**Calculated volume per atom, density and density of states near the Fermi level of crystals of space group R-3m**

Using VASP at the PBEsol level, I obtained the volume per atom, density and density of states near the Fermi level for 7 crystals of space group R-3m, as tabulated below. Unlike the other columns, the mean atomic mass requires no calculation and is derived from the formula alone.

```
crystal     mean atomic mass (u)  volume per atom (Å³)  density (g/cm³)  DOS within 0.2 eV of the Fermi level (states/eV per atom)
MgAl7                      26.65                 16.85            2.626                                                        0.4
Na6SeC                     28.62                 26.81            1.772                                                        0.5
Mn2GaCo4Pb                 77.82                 12.37           10.442                                                        0.5
Zr2VMn4W                   79.62                 13.73            9.629                                                        0.6
TaMoSi2                    83.27                 15.93            8.682                                                        0.9
FeCo2Pd4                   85.63                 13.17           10.800                                                        1.0
SrAu4P2                   133.92                 19.24           11.555                                                        0.2
```

I observe a tendency for the density to increase along with the mean atomic mass, with some exceptions. An exception: TaMoSi2 has a higher mean atomic mass than Mn2GaCo4Pb (83.27 u against 77.82 u), yet its density of 8.682 g/cm³ is lower than the 10.442 g/cm³ of Mn2GaCo4Pb. The lower density of TaMoSi2 compared with Mn2GaCo4Pb comes from its larger volume per atom, 15.93 Å³ against 12.37 Å³. Density equals the mean atomic mass over the volume per atom, so the extra room outweighs the heavier atoms of TaMoSi2. At the upper end of the density values lies SrAu4P2 with 11.555 g/cm³. At the lower end lies Na6SeC with 1.772 g/cm³.